Below, the table shows the density of states near the Fermi level and work function of 10 films that contain phosphorus, as we calculate them with LDA in SIESTA 5.4.2. For the geometry, we rely on a prior relaxation with PBEsol.

<table>
<tr><th>crystal</th><th>crystal structure</th><th>film</th><th>DOS within 0.2 eV of the Fermi level (states/eV per atom)</th><th>work function (eV)</th></tr>
<tr><td>CsMn2P2(101)</td><td>I4/mmm</td><td>10.9 Å</td><td>0.664</td><td>3.82</td></tr>
<tr><td>TaNbMoP3(10-10)</td><td>–</td><td>10 Å, Mo at the surface</td><td>0.588</td><td>4.48</td></tr>
<tr><td>MnCoP(010)</td><td>Pnma</td><td>3.4 Å</td><td>0.862</td><td>4.58</td></tr>
<tr><td>AlGaPN(11-20)</td><td>R3m</td><td>5.1 Å</td><td>0.365</td><td>4.63</td></tr>
<tr><td>Nb2AsP(010)</td><td>Imm2</td><td>6.8 Å</td><td>0.595</td><td>4.64</td></tr>
<tr><td>ZrCuSiP(100)</td><td>P4/nmm</td><td>5.3 Å</td><td>0.686</td><td>4.67</td></tr>
<tr><td>Fe2Sb3P(010)</td><td>–</td><td>13 Å, P at the surface</td><td>0.652</td><td>4.81</td></tr>
<tr><td>Mn3Sb2P(10-10)</td><td>–</td><td>10 Å, P at the surface</td><td>0.841</td><td>4.84</td></tr>
<tr><td>GaSbP6(11-20)</td><td>R3m</td><td>18.2 Å</td><td>0.212</td><td>5.01</td></tr>
<tr><td>CoP(100)</td><td>Pnma</td><td>7.5 Å</td><td>0.653</td><td>5.11</td></tr>
</table>

At 0.862 states/eV per atom, the density of states near the Fermi level of MnCoP(010) is the highest density of states near the Fermi level in the table. The lowest density of states near the Fermi level belongs to GaSbP6(11-20), with 0.212 states/eV per atom. In this table, the density of states near the Fermi level and the work function show no clear relation. With a density of states near the Fermi level of 0.664 states/eV per atom for CsMn2P2(101) and 0.652 states/eV per atom for Fe2Sb3P(010), the two crystals are almost equal in this respect, yet the work function is 3.82 eV for CsMn2P2(101) and 4.81 eV for Fe2Sb3P(010). Taking the 3 crystals that contain manganese as one group, we obtain a mean density of states near the Fermi level of 0.789 states/eV per atom. The other crystals give 0.536 states/eV per atom.